Computed ionisation energy and surface energy of selected films that contain potassium

We calculated the ionisation energy and surface energy of 11 films that contain potassium with PBEsol, using VASP. The table shows the results.

| crystal | crystal structure | film | ionisation energy (eV) | surface energy (J/m²) |
|---|---|---|---|---|
| KBrO3(11-20) | R3m | 11.8 Å | 6.54 | 0.164 |
| K4NaCl5(010) | Immm | 12.3 Å | 6.23 | 0.123 |
| KSbO3(11-20) | R-3 | 5.4 Å | 6.21 | 0.691 |
| KMgNiIO6(11-20) | P312 | 5.2 Å | 5.95 | 0.644 |
| KInS2(110) | I-42d | 10.1 Å | 5.31 | 0.391 |
| K2S3(100) | Cmc2_1 | 14.3 Å | 4.75 | 0.273 |
| KCuS2(100) | Cmcm | 5.4 Å | 4.50 | 0.189 |
| KH(001) | rock salt | 5.6 Å | 3.80 | 0.149 |
| K3AuGe4(100) | Pmmn | 13.1 Å | 3.05 | 0.328 |
| K2MnF4(001) | I4/mmm | 19.7 Å | 2.06 | 0.226 |
| K2PdO2(010) | Immm | 10.5 Å | 1.99 | 0.562 |

The surface energy ranges from 0.123 J/m² for K4NaCl5(010) to 0.691 J/m² for KSbO3(11-20). Comparing the ionisation energy with the surface energy across the table reveals no clear pattern. The 4 crystals that contain oxygen have a mean surface energy of 0.515 J/m², while the others have one of 0.240 J/m².